Crystals that contain oxygen: band gap and effective electron mass

The 8 crystals that contain oxygen in the table below are compared by their band gap and effective electron mass, which were computed with FLEUR at the PBE level. It should be said that the mean atomic mass does not come from the calculations but simply from the formula of each crystal. In general, PBE underestimates band gaps relative to measured values. This type of calculation does not reveal whether each of these crystals can be made, and some of them have only been proposed on paper.

```json
[
  {"crystal": "YScO3 (P3m1)", "mean atomic mass (u)": 36.4, "band gap (eV)": 3.6, "electron mass (mₑ)": 1.00},
  {"crystal": "TaNbAg2O6 (R-3)", "mean atomic mass (u)": 58.6, "band gap (eV)": 1.5, "electron mass (mₑ)": 0.46},
  {"crystal": "Al2O3 (R-3)", "mean atomic mass (u)": 20.4, "band gap (eV)": 5.7, "electron mass (mₑ)": 0.38},
  {"crystal": "Sr2HfSnO6 (I4/m)", "mean atomic mass (u)": 56.8, "band gap (eV)": 3.9, "electron mass (mₑ)": 0.38},
  {"crystal": "Mg4CdO5 (I4/m)", "mean atomic mass (u)": 29.0, "band gap (eV)": 2.3, "electron mass (mₑ)": 0.29},
  {"crystal": "Sr2SnPbO6 (I4/m)", "mean atomic mass (u)": 59.7, "band gap (eV)": 0.7, "electron mass (mₑ)": 0.27},
  {"crystal": "YGaO3 (P3m1)", "mean atomic mass (u)": 41.3, "band gap (eV)": 1.1, "electron mass (mₑ)": 0.27},
  {"crystal": "ScAlBi2O6 (P4/mmm)", "mean atomic mass (u)": 58.6, "band gap (eV)": 0.8, "electron mass (mₑ)": 0.17}
]
```

- At 5.7 eV, the band gap of Al2O3 is the largest in the table, whereas Sr2SnPbO6 has the smallest band gap, with 0.7 eV.
- The mean atomic mass and the band gap appear to be inversely linked, since a higher mean atomic mass generally comes with a smaller band gap in this set.
- Not all crystals fit this pattern, as the case of Sr2HfSnO6 and Mg4CdO5 shows: the mean atomic mass of Sr2HfSnO6 is higher (56.8 u against 29.0 u), while its band gap is larger (3.9 eV against 2.3 eV).